Volume per atom and formation energy in crystals that contain aluminium

Listed are 11 crystals that contain aluminium with their volume per atom and formation energy, as calculated with revPBE in GPAW.

| crystal | structure | volume per atom (Å³) | formation energy (eV/atom) |
|---|---|---|---|
| AlBiAsP | Pmm2 | 28.620 | -0.057 |
| AlFe | CsCl type | 12.174 | -0.285 |
| AlIn2AsP2 | Cm | 25.790 | -0.353 |
| AlNi | Amm2 | 12.686 | -0.453 |
| AlNi | CsCl type | 12.322 | -0.644 |
| LaAl3Au | I4mm | 21.461 | -0.662 |
| Zr6AlSiC4 | P-6m2 | 15.729 | -0.855 |
| Al2Pt | antifluorite | 17.806 | -0.857 |
| Sc2AlInN4 | Cmmm | 11.291 | -0.911 |
| ScAlN2 | R-3m | 10.133 | -1.317 |
| ScAl2InO6 | R3 | 10.526 | -2.523 |

AlBiAsP has the largest volume per atom in the table, at 28.620 Å³, and ScAlN2 the smallest, at 10.133 Å³. In most cases the formation energy is higher where the volume per atom is larger. The tendency does not hold for LaAl3Au and AlFe: the volume per atom of LaAl3Au is larger (21.461 Å³ against 12.174 Å³), while its formation energy is lower (-0.662 eV/atom against -0.285 eV/atom). Al2Pt and AlNi (CsCl type) also depart from the tendency: Al2Pt has the larger volume per atom (17.806 Å³ against 12.322 Å³), yet its formation energy is lower (-0.857 eV/atom against -0.644 eV/atom). For the 3 crystals that contain scandium, the mean volume per atom is 10.650 Å³, against 18.323 Å³ for the others.